This table contains 11 crystals that contain tantalum and their mean nearest-neighbour distance, density of states near the Fermi level and density, each calculated with PBE in CP2K.

\begin{tabular}{lrrrr}
\hline
crystal & structure & mean nearest-neighbour distance (Å) & DOS within 0.2 eV of the Fermi level (states/eV per atom) & density (g/cm³) \\
\hline
ZrTaSiGe & Pmn2\_1 & 2.66 & 0.44 & 8.8 \\
TaNbW & P3m1 & 2.75 & 0.98 & 14.1 \\
TaGe & zinc blende & 2.53 & 0.83 & 8.4 \\
HfTaSiGe & Pmn2\_1 & 2.65 & 0.51 & 10.9 \\
Ta4Ge2SnC3 & P3m1 & 2.19 & 0.50 & 9.8 \\
TaPtSi & half-Heusler & 2.60 & 1.22 & 12.4 \\
Ta3V3GaGe & R3 & 2.56 & 1.60 & 11.2 \\
TaSi2Ge2C & Imm2 & 2.19 & 0.32 & 6.0 \\
Ta2WSi6 & C222 & 2.56 & 0.28 & 9.2 \\
TiTaSi4 & F222 & 2.55 & 0.26 & 6.6 \\
ZrTaGe2 & P4/mmm & 2.68 & 0.53 & 9.0 \\
\hline
\end{tabular}

Crystals with a higher density of states near the Fermi level tend to have a higher density. The tendency does not hold for TaGe and Ta4Ge2SnC3. The density of states near the Fermi level of TaGe is higher, 0.83 states/eV per atom against 0.50 states/eV per atom, but its density, 8.4 g/cm³, is lower than that of Ta4Ge2SnC3, 9.8 g/cm³.

For the 6 crystals that contain silicon, the mean density of states near the Fermi level is 0.51 states/eV per atom. For the remaining crystals it is 0.89 states/eV per atom. Of the crystals listed, Ta3V3GaGe has the highest density of states near the Fermi level (1.60 states/eV per atom) and TiTaSi4 the lowest density of states near the Fermi level (0.26 states/eV per atom).